For 13 crystals that contain oxygen I computed the band gap on the k-point mesh and net spin moment per atom with PBE+U in VASP. The table gives the results. Gaps under 0.1 eV are given as zero. The calculations say nothing about whether each of these crystals can actually be made. Some are known only on paper.

| crystal | structure | gap on the k-point mesh (eV) | net moment per atom (μB) |
|---|---|---|---|
| Rb5GdMo4O16 | P2/m | 4.09 | 0.269 |
| Nb2Co4O9 | P-3c1 | 2.15 | 0.000 |
| V3Tl2O8 | P4bm | 2.13 | 0.077 |
| MnAlW2O8 | Pc | 1.98 | 0.000 |
| Fe4Sn2O9F2 | C2/m | 1.96 | 0.000 |
| MnPb2Sb6O18 | R3m | 1.88 | 0.185 |
| CaFe3O4 | R-3c | 1.85 | 0.000 |
| Ca6Cr5O15 | P1 | 1.18 | 0.077 |
| MgZn4Co3O8 | P3m1 | 0.84 | 0.187 |
| MnCd2O4 | I4_1/acd | 0.20 | 0.429 |
| BaSr2Ni6O12 | P-6 | 0.00 | 0.286 |
| MnRu2O4 | I4_1/amd | 0.00 | 0.535 |
| MnAgRhO4 | Imma | 0.00 | 0.430 |

Crystals with a larger band gap on the k-point mesh mostly have a smaller net spin moment per atom. This does not hold for Rb5GdMo4O16 and CaFe3O4. With 4.09 eV against 1.85 eV, Rb5GdMo4O16 has the larger band gap on the k-point mesh, yet its net spin moment per atom is larger: 0.269 μB against 0.000 μB.